## Maximum gap near the Fermi level and defect formation energy of point defects in crystals that contain germanium

Using GPAW with PBE, the maximum gap near the Fermi level and defect formation energy were calculated for 12 point defects in crystals that contain germanium. The table shows the results.

| crystal | crystal structure | defect | max. gap near the Fermi level (eV) | defect formation energy (eV) |
|---|---|---|---|---|
| GeSn3O8 | Cmmm | Sn vacancy (site 1 of 2), cell of 23 atoms | 0.727 | 11.1 |
| Si2GeN4 | Cc | Cu interstitial, cell of 29 atoms | 2.360 | 7.2 |
| SiGeSn2O8 | Cmm2 | O vacancy (site 2 of 4), cell of 23 atoms | 1.978 | 3.7 |
| GeSnO4 | P2_1/c | O vacancy (next to 1 Ge and 2 Sn), cell of 23 atoms | 0.923 | 3.4 |
| Si7Ge | P-4m2 | Ge-on-Si antisite (site 2 of 4), −3% biaxial strain in the (001) plane, cell of 32 atoms | 0.237 | -0.1 |
| Ca2Ge | I4/mmm | Ge interstitial, +1.5% biaxial strain in the (001) plane, cell of 25 atoms | 0.273 | 2.0 |
| SiGe3 | R-3m | Ge-on-Si antisite, cell of 72 atoms | 0.275 | -0.1 |
| Si3Ge3N8 | Pm | Ge vacancy (site 3 of 3), cell of 27 atoms | 2.326 | 8.9 |
| Ge3TeSeS | Cm | Te-on-S antisite, −1.5% biaxial strain in the (11-20) plane, cell of 24 atoms | 0.322 | 0.5 |
| TiGeO4 | Cmmm | O vacancy (next to 2 Ge and 1 Ti), cell of 23 atoms | 0.436 | 4.0 |
| SiGe | Pmma | Li interstitial, cell of 33 atoms | 0.252 | 0.3 |
| Mg4SiGeO8 | Ima2 | Mg vacancy (site 3 of 4), cell of 27 atoms | 3.285 | 8.5 |

A larger maximum gap near the Fermi level mostly goes with a higher defect formation energy in this table. The tendency does not hold for the Cu interstitial in Si2GeN4 and the Sn vacancy in GeSn3O8: the Cu interstitial in Si2GeN4 has the larger maximum gap near the Fermi level, 2.360 eV against 0.727 eV, but a lower defect formation energy, 7.2 eV against 11.1 eV. The Mg vacancy in Mg4SiGeO8 has the largest maximum gap near the Fermi level in the table, 3.285 eV, and the Ge-on-Si antisite in Si7Ge the smallest, 0.237 eV. Here the defects are treated as neutral, with their energies given for exchange of atoms with the pure elements.